The table lists the gap between filled and empty levels and maximum atomic spin moment of 7 zinc-doped crystals. All values were calculated with HSE06 in VASP. All structures were first relaxed. This was done with r2SCAN.

\begin{tabular}{lrrrr}
\hline
crystal & crystal structure & defect & gap between filled and empty levels (eV) & max. spin moment of an atom (μB) \\
\hline
Al5InN6 & P31m & Zn-doped, cell of 36 atoms & 0.780 & 0.404 \\
ScAl2GaN4 & Pm & Zn-doped, cell of 32 atoms & 0.586 & 0.220 \\
YAlO3 & Pnma & Zn-doped, cell of 40 atoms & 0.831 & 0.179 \\
In2Si2O7 & Fd-3m & Zn-doped, cell of 44 atoms & 0.000 & 0.153 \\
LaAlO3 & R-3c & Zn-doped, cell of 70 atoms & 0.379 & 0.125 \\
In2CdO4 & spinel & Zn-doped, cell of 56 atoms & 0.000 & 0.120 \\
AlN & rock salt & Zn-doped, cell of 32 atoms & 0.000 & 0.061 \\
\hline
\end{tabular}

Crystals with a larger gap between filled and empty levels mostly have a larger maximum atomic spin moment as well. Zn-doped YAlO3 has a larger gap between filled and empty levels than Zn-doped Al5InN6 (0.831 eV against 0.780 eV). Yet its maximum atomic spin moment is smaller: 0.179 μB against 0.404 μB.